The following values of the effective hole mass, minimum optical phonon frequency, formation energy and minimum direct gap refer to 7 crystals of three elements and were obtained from AM05 calculations performed with Quantum ESPRESSO 7.5.

| crystal | structure | hole mass (mₑ) | min. optical phonon at Γ (cm⁻¹) | formation energy (eV/atom) | minimum direct gap (eV) |
|---|---|---|---|---|---|
| LaScO3 | P3m1 | 1.92 | 130.22 | -3.30 | 3.78 |
| ScNbO4 | P-4m2 | 1.29 | -145.68 | -2.93 | 2.18 |
| CaLiP | P-62m | 0.32 | 148.13 | -1.01 | 1.29 |
| BaGeO3 | Amm2 | 1.59 | 93.00 | -2.08 | 1.44 |
| VFeBi | half-Heusler | 1.07 | 194.12 | 0.19 | 1.01 |
| ZrCoAs | half-Heusler | 1.19 | 225.28 | -0.90 | 1.98 |
| LuYO3 | P3m1 | 0.83 | 119.55 | -3.55 | 4.52 |

- In general, a higher formation energy goes together with a higher minimum optical phonon frequency in this set, although the relation is not strict.
- One departure from this pattern concerns ScNbO4 and LuYO3. The formation energy of ScNbO4 is higher (-2.93 eV/atom against -3.55 eV/atom), while its minimum optical phonon frequency is lower (-145.68 cm⁻¹ against 119.55 cm⁻¹).
- A mean minimum optical phonon frequency of 49.27 cm⁻¹ is found for the 4 entries that contain oxygen, compared with 189.18 cm⁻¹ for the rest of the table.

An imaginary phonon frequency is shown in the table as a negative value. Such a frequency indicates that the structure does not represent a stable form.